# Band gap and surface energy for a set of films that contain magnesium: calculated values

For 14 films that contain magnesium, the band gap and surface energy were calculated with PBE using VASP. The results are collected in the following table.

```
crystal            crystal structure    film  band gap (eV)  surface energy (J/m²)
Li2MgZnAg4(10-10)               R-3m   6.6 Å           0.00                    0.8
Mg3TeSeS(11-20)                 P3m1   8.6 Å           2.31                    0.3
MgS(10-10)                    P6_3mc   7.0 Å           2.79                    0.6
MgAl(10-10)                     R-3m   3.5 Å           0.00                    0.8
Mg5Ge(10-10)                     R32   9.4 Å           0.00                    0.5
MgSnS2(110)                   P4/mmm   5.6 Å           0.91                    0.1
MgNiBi(110)             half-Heusler   4.4 Å           0.00                    0.8
MgO(001)                   rock salt  12.7 Å           3.60                    0.9
Mg4CdO5(010)                    Immm   8.8 Å           2.11                    0.7
MgSnO2(100)                   P4/nmm   4.7 Å           0.00                    1.1
MgZnSe2(110)                  P4/mmm  13.6 Å           0.00                    0.2
MgTe(10-10)                NiAs type  11.0 Å           1.38                    0.4
MgZnF4(100)                  P-42_1m   4.7 Å           4.71                    0.5
Mg5ZnO6(100)                    C2/m   4.5 Å           0.52                    2.2
```

Of the crystals in the table, Mg5ZnO6(100) has the highest surface energy at 2.2 J/m², and MgSnS2(110) the lowest at 0.1 J/m². Sorting the crystals by surface energy does not bring out any consistent trend in the band gap. The mean surface energy is 1.2 J/m² for the 4 crystals that contain oxygen and 0.5 J/m² for all other crystals in the table.